This table gives calculated ionisation energy, electron affinity and band gap for 6 films that contain fluorine. All values come from rSCAN calculations that we run in VASP. The crystal structures come from an earlier relaxation with PBEsol.

```
crystal,crystal structure,film,ionisation energy (eV),electron affinity (eV),band gap (eV)
LiF(001),rock salt,22.0 Å,8.174,0.445,7.729
YF3(10-10),P-3m1,17.0 Å,9.494,1.526,7.968
SnF2(001),P4_12_12,12.4 Å,5.977,2.218,3.759
Sc3C2F(11-20),P-3m1,9.9 Å,3.457,2.761,0.696
Li2PtF6(001),P4_2/mnm,13.7 Å,7.525,4.681,2.843
CaHgF4(010),Cmmm,11.1 Å,7.482,5.126,2.356
```

YF3(10-10) has the largest band gap in the table (7.968 eV), and Sc3C2F(11-20) has the smallest band gap (0.696 eV). The band gap and the ionisation energy mostly rise together: a larger band gap usually comes with a higher ionisation energy. The trend breaks for SnF2(001) and Li2PtF6(001). Although the band gap of SnF2(001) is larger (3.759 eV, compared with 2.843 eV for Li2PtF6(001)), the ionisation energy of SnF2(001) is lower (5.977 eV, compared with 7.525 eV).